### Substitution energy and maximum gap near the Fermi level across point defects in crystals that contain germanium

The values in this table are substitution energy and maximum gap near the Fermi level for 18 point defects in crystals that contain germanium, calculated in VASP 6.6.1 at the LDA level.

```
crystal    crystal structure                                                               defect  substitution energy (eV)  max. gap near the Fermi level (eV)
HfGeO4                  Cmmm                                           Ga-doped, cell of 24 atoms                     1.217                                2.05
Si7Ge                    R3m   Ga-doped, +1% biaxial strain in the (0001) plane, cell of 32 atoms                     0.568                                0.23
Si9Ge3N16                 P1                                            O-doped, cell of 28 atoms                     0.822                                3.20
GeC7                   P-43m                                           Ca-doped, cell of 64 atoms                     8.351                                1.17
SiGeO4               P-42_1m                                            B-doped, cell of 24 atoms                     2.170                                3.59
Si3Ge                   P3m1                                           Ga-doped, cell of 36 atoms                     0.342                                0.24
Ge3N4                  Fd-3m                                            V-doped, cell of 28 atoms                    -0.518                                1.38
Mg2TiGeO6                 R3                                           Hf-doped, cell of 40 atoms                    -0.878                                3.36
Si3Ge3N8                  Pm                                            S-doped, cell of 28 atoms                     3.818                                1.75
Si2GeO6                   C2                                           Ga-doped, cell of 36 atoms                     2.230                                4.60
SrLi2GeS4              I-42m  Bi-doped, +0.8% biaxial strain in the (001) plane, cell of 32 atoms                     2.240                                1.07
Si5GeN8                   Pm                                            O-doped, cell of 42 atoms                     0.822                                3.92
MgGeN2                Pna2_1                                           Cu-doped, cell of 32 atoms                     3.938                                2.09
SiGe                    R-3m                                           As-doped, cell of 28 atoms                     0.521                                0.34
GeN2                    Pa-3                                           Se-doped, cell of 24 atoms                     6.197                                1.09
Ge2SiN4                   Pm                                            C-doped, cell of 28 atoms                     3.635                                2.01
GeSn3O8                 Immm                                           Bi-doped, cell of 24 atoms                     3.009                                0.25
Mg2SiGeN4                 Pc                                            O-doped, cell of 32 atoms                    -0.858                                2.41
```

For these crystals, knowing the maximum gap near the Fermi level does not help much in guessing the substitution energy. Bi-doped SrLi2GeS4 and Se-doped GeN2 have nearly the same maximum gap near the Fermi level (1.07 eV and 1.09 eV), but their substitution energies differ clearly, at 2.240 eV and 6.197 eV. For clarity, these are neutral defects, and the energies assume atoms are exchanged with the pure elements.